Crystals of space group P4/mmm that contain bromine, lattice parameter a, band gap and density

Calculated lattice parameter a, band gap and density for 6 crystals of space group P4/mmm that contain bromine (r2SCAN+D4, VASP 6.6.1). The mean atomic mass needs no calculation beyond the formula.

| crystal | mean atomic mass (u) | a (Å) | band gap (eV) | density (g/cm³) |
|---|---|---|---|---|
| InP2BrO4 | 40.08 | 3.496 | 0.00 | 5.156 |
| Li6BrClO2 | 18.90 | 3.876 | 5.30 | 2.684 |
| CsRbIBr | 106.30 | 5.260 | 4.45 | 3.499 |
| InSb2BrO4 | 62.78 | 3.727 | 1.23 | 6.691 |
| Cs2IBr | 118.16 | 4.445 | 4.49 | 4.459 |
| K2IBr | 71.25 | 4.121 | 3.91 | 3.385 |

- There is a general tendency here for a higher mean atomic mass to go with a larger lattice parameter a.
- The trend fails for InP2BrO4 and Li6BrClO2. Although the mean atomic mass of InP2BrO4 is higher (40.08 u, against 18.90 u), its lattice parameter a is smaller, at 3.496 Å against 3.876 Å.
- CsRbIBr has the largest lattice parameter a, at 5.260 Å. InP2BrO4 has the smallest, at 3.496 Å.
- Split by whether they contain oxygen: 3 crystals do, with a mean lattice parameter a of 3.700 Å, and the rest average 4.609 Å.

Not all of these crystals need be possible to make. The calculations do not settle that, and some exist only on paper.